### Defect formation energy and maximum shift of a host atom in arsenic vacancies

This table gives defect formation energy and maximum shift of a host atom for 8 arsenic vacancies, all values calculated with r2SCAN in the unnamed code.

| crystal | crystal structure | defect | defect formation energy (eV) | max. shift of a host atom (Å) |
|---|---|---|---|---|
| AgBiAsI | R3m | As vacancy, cell of 27 atoms | 1.1 | 1.0 |
| Al3Ga4As7 | R3m | As vacancy (site 6 of 7), cell of 55 atoms | 4.3 | 0.5 |
| In3SbAs2 | Pm | As vacancy (site 4 of 4), cell of 23 atoms | 2.6 | 0.7 |
| AlInAsP | R3m | As vacancy (next to 3 Al and 1 In), cell of 31 atoms | 4.0 | 0.7 |
| In7As6P | R3 | As vacancy (site 2 of 2), cell of 27 atoms | 3.0 | 0.7 |
| Al2AsP | P3m1 | As vacancy (site 2 of 3), cell of 47 atoms | 4.4 | 0.4 |
| AlIn6As7 | Cm | As vacancy (site 2 of 7), cell of 27 atoms | 2.8 | 0.6 |
| Al6SbAs5 | P3m1 | As vacancy (site 2 of 5), cell of 47 atoms | 4.3 | 0.4 |

The defect formation energy broadly runs against the maximum shift of a host atom: crystals whose maximum shift of a host atom is larger mostly have a lower defect formation energy. Although the maximum shift of a host atom of the As vacancy in AlInAsP is larger than that of the As vacancy in AlIn6As7 (0.7 Å against 0.6 Å), its defect formation energy is higher (4.0 eV against 2.8 eV). The As vacancy in AgBiAsI has the lowest defect formation energy (1.1 eV), and the As vacancy in Al2AsP the highest (4.4 eV). The 5 crystals that contain aluminium have a mean defect formation energy of 4.0 eV, the others one of 2.2 eV.